This table gives calculated surface energy and mean nearest-neighbour distance for 15 films that contain cadmium. The calculations used PET-OMat-S and were run in UPET 0.3.1.

| crystal | crystal structure | film | surface energy (J/m²) | mean nearest-neighbour distance (Å) |
|---|---|---|---|---|
| YCdPt(110) | I4mm | 10.3 Å | 0.8 | 2.875 |
| Ca2CdPd(010) | Amm2 | 4.2 Å | 0.5 | 2.854 |
| CdSnSb2(11-20) | R3m | 9.4 Å | 0.3 | 2.822 |
| ZnCd(11-20) | WC type | 5.8 Å | 0.4 | 2.698 |
| Cd2TeSe(100) | P4/nmm | 8.3 Å | 0.0 | 2.668 |
| CdPb3S4(11-20) | R-3m | 4.2 Å | 0.1 | 2.661 |
| Cd3TeSe2(11-20) | P3m1 | 4.5 Å | 0.2 | 2.643 |
| CdHgTeS(11-20) | R3m | 6.7 Å | 0.2 | 2.615 |
| Cd2SeS(010) | Pmc2_1 | 21.9 Å | 0.3 | 2.593 |
| MgCdSe2(100) | Pmn2_1 | 8.5 Å | 0.3 | 2.570 |
| ZnCdTeSe(11-20) | R3m | 8.6 Å | 0.2 | 2.545 |
| CdS(11-20) | wurtzite | 10.3 Å | 0.3 | 2.523 |
| ZnCd2Hg2S5(100) | Imm2 | 6.1 Å | 0.3 | 2.468 |
| ZnCd2SeS2(100) | I-4m2 | 8.1 Å | 0.3 | 2.449 |
| CdMoSnO6(11-20) | P312 | 5.3 Å | 0.7 | 1.894 |

There is no obvious link between the mean nearest-neighbour distance and the surface energy here. Compare ZnCd(11-20) and Cd2TeSe(100). Their mean nearest-neighbour distance is nearly equal, 2.698 Å and 2.668 Å, while their surface energy clearly differs, 0.4 J/m² and 0.0 J/m².